### Crystals that contain phosphorus: band gaps

The band gaps given here for 13 crystals that contain phosphorus are computed values. They come from PW91 calculations carried out with GPAW. Structural relaxation was done separately, using PBEsol. Unlike the other columns, the mean atomic mass is not computed. It is fixed by the composition.

| crystal | structure | band gap (eV) | mean atomic mass (u) |
|---|---|---|---|
| GaIn4Sb3AsP | Cm | 0.00 | 100.02 |
| In3AsP2 | P3m1 | 0.19 | 80.22 |
| Al2In2SbP3 | Amm2 | 0.57 | 62.29 |
| GaB3P4 | P-43m | 0.55 | 28.26 |
| GaB3P2N2 | Amm2 | 0.00 | 24.01 |
| AlInAsP | Pm | 1.08 | 61.92 |
| AlGaIn4As5P | Cm | 0.15 | 80.13 |
| GaIn3P4 | Pmmm | 0.00 | 67.26 |
| Al2SbP | R3m | 0.42 | 51.67 |
| Nb2AsP | Imm2 | 0.00 | 72.93 |
| GaInP2 | Amm2 | 0.87 | 61.62 |
| Al4Ga2Sb3As2P | Pm | 0.38 | 66.12 |
| Ga4PN3 | P3m1 | 0.00 | 43.99 |

Compare Al2In2SbP3 and AlInAsP. Their mean atomic masses are 62.29 u and 61.92 u, nearly equal. Their band gaps are 0.57 eV and 1.08 eV, clearly different. Mean atomic mass and band gap show no clear relation in this table. Averaged over the 5 crystals that contain aluminium, the band gap is 0.52 eV. Averaged over the rest, it is 0.20 eV.

With PW91, calculated band gaps tend to come out smaller than measured band gaps.